The values of mean nearest-neighbour distance and surface energy below were calculated, not measured. They cover 19 films with (100) faces and were obtained with MACE-MPA-0 in MACE.

| crystal | crystal structure | film | mean nearest-neighbour distance (Å) | surface energy (J/m²) |
|---|---|---|---|---|
| VO2(100) | C2/m | 5.7 Å | 1.799 | 0.4 |
| Al2O3(100) | C2/m | 5.7 Å | 1.802 | 0.6 |
| RuB2(100) | Pmmn | 5.7 Å | 1.845 | 2.3 |
| CoB(100) | Pnma | 5.1 Å | 1.919 | 2.5 |
| Sc4InN5(100) | C2/m | 4.6 Å | 2.028 | 2.7 |
| HfO2(100) | P4_2/nmc | 10.7 Å | 2.037 | 1.0 |
| SnO2(100) | P4_2/mnm | 11.9 Å | 2.063 | 1.1 |
| Si5Ge4C(100) | Imm2 | 7.5 Å | 2.193 | 0.8 |
| NiGe(100) | Pnma | 10.8 Å | 2.378 | 1.6 |
| PdPtSi2(100) | Pmn2_1 | 7.1 Å | 2.408 | 1.4 |
| CoCu(100) | P4/nmm | 5.4 Å | 2.428 | 1.8 |
| LaCoSi(100) | P4/nmm | 4.0 Å | 2.441 | 1.2 |
| PdSi(100) | Pnma | 8.3 Å | 2.448 | 1.5 |
| AlCu(100) | C2/m | 15.7 Å | 2.475 | 1.4 |
| TaV(100) | Cmmm | 9.6 Å | 2.622 | 2.5 |
| TaMo2(100) | Fmmm | 7.9 Å | 2.665 | 3.4 |
| ZrSe2(100) | P2_1/c | 19.2 Å | 2.686 | 0.3 |
| TiGa3(100) | I4/mmm | 7.5 Å | 2.692 | 1.3 |
| BaAl4(100) | I4/mmm | 11.3 Å | 2.848 | 0.7 |

Knowing the surface energy of a crystal here says little about its mean nearest-neighbour distance. For the surface energy, ZrSe2(100) marks the low end of the table and TaMo2(100) the high end.